Using GPAW with HSE06@PBE, we computed the band gaps of 8 crystals of four elements. The table summarizes the results. Prior to these calculations, each structure was relaxed using PBE+D3(BJ). No calculation is needed for the mean atomic mass, which the formula fixes.

| crystal | structure | mean atomic mass (u) | band gap (eV) |
|---|---|---|---|
| Nb2BiSbCl16 | C2 | 54.2 | 2.7 |
| InSbPN | P3m1 | 70.4 | 0.8 |
| PtSn2SeS5 | P3m1 | 74.6 | 1.1 |
| WMoSeS3 | Pm | 75.8 | 1.3 |
| GeSnSe3S | Cm | 76.7 | 0.7 |
| HfPtSe2S2 | P2/m | 99.3 | 0.9 |
| Bi2Sb2Se3S3 | Pm | 99.5 | 0.5 |
| GaInBiCl | P6_3mc | 107.2 | 0.1 |

Across the table, band gap and mean atomic mass mostly move in opposite directions, a larger band gap usually meaning a lower mean atomic mass. Despite a band gap of 1.3 eV, larger than the 0.8 eV of InSbPN, WMoSeS3 has a mean atomic mass of 75.8 u, which is higher than the 70.4 u of InSbPN. In this set, the band gap is largest for Nb2BiSbCl16 (2.7 eV) and smallest for GaInBiCl (0.1 eV).